**Crystals of space group Pmm2 that contain hydrogen: bulk modulus, lattice parameter a and lattice parameter b**

The table holds calculated bulk modulus, lattice parameter a and lattice parameter b of 7 crystals of space group Pmm2 that contain hydrogen. Method: PET-OMat-S. Program: UPET 0.3.1.

\begin{tabular}{lrrr}
\hline
crystal & bulk modulus (GPa) & a (Å) & b (Å) \\
\hline
ZrTiH2 & 113.20 & 3.13 & 3.16 \\
V2GeSnH2 & 124.71 & 3.22 & 3.92 \\
ZrHfH2 & 116.92 & 3.23 & 3.23 \\
V2SnPbH2 & 79.23 & 3.28 & 4.34 \\
BaTiH2S2 & 73.57 & 3.61 & 3.69 \\
BaTiH2Se2 & 64.71 & 3.70 & 3.90 \\
BaTiTe2H2 & 53.77 & 3.82 & 4.23 \\
\hline
\end{tabular}

The bulk modulus is highest for V2GeSnH2 (124.71 GPa) and lowest for BaTiTe2H2 (53.77 GPa). A larger lattice parameter a mostly goes with a lower bulk modulus. V2GeSnH2 and ZrTiH2 break the trend. The lattice parameter a is larger for V2GeSnH2 (3.22 Å) than for ZrTiH2 (3.13 Å). The bulk modulus is higher for V2GeSnH2 (124.71 GPa) than for ZrTiH2 (113.20 GPa). 3 crystals contain barium. Their mean bulk modulus is 64.02 GPa. For the others it is 108.52 GPa.